Each row of the table is one of 12 crystals of space group P2/m. The columns give the formation energy, density and mean nearest-neighbour distance from PBEsol calculations. VASP 6.6.1 was used for all of them.

```
crystal     formation energy (eV/atom)  density (g/cm³)  mean nearest-neighbour distance (Å)
SiGe3O8                         −2.030             5.73                               1.8397
V2PNO                           −1.064             3.74                               2.0243
AlGa3InN5                       −0.302             7.12                               2.1146
ZrHf2TiN4                       −1.945            10.40                               2.2129
YSc4GaN6                        −1.665             5.08                               2.2196
Nb6P5C                          −0.696             6.63                               2.3697
Al7Co5Pt2                       −0.707             8.51                               2.4688
AuBiSe4                         −0.137             7.92                               2.5509
Ga3SbP2                          0.028             5.79                               2.5920
GaCdSe2Br                       −0.419             5.30                               2.6009
Al2WMo3                         −0.019             9.59                               2.6790
SrCaCd4Bi4                      −0.351             7.65                               3.0183
```

A larger mean nearest-neighbour distance usually means a higher formation energy in this table. The link is a tendency, not an exact one. Compare Al7Co5Pt2 with AlGa3InN5. The mean nearest-neighbour distance of Al7Co5Pt2 is larger, 2.4688 Å against 2.1146 Å. But the formation energy of Al7Co5Pt2 is lower, −0.707 eV/atom against −0.302 eV/atom. The highest formation energy in the table is that of Ga3SbP2. The lowest is that of SiGe3O8. The mean formation energy is −1.244 eV/atom for the 4 crystals that contain nitrogen. It is −0.541 eV/atom for the others.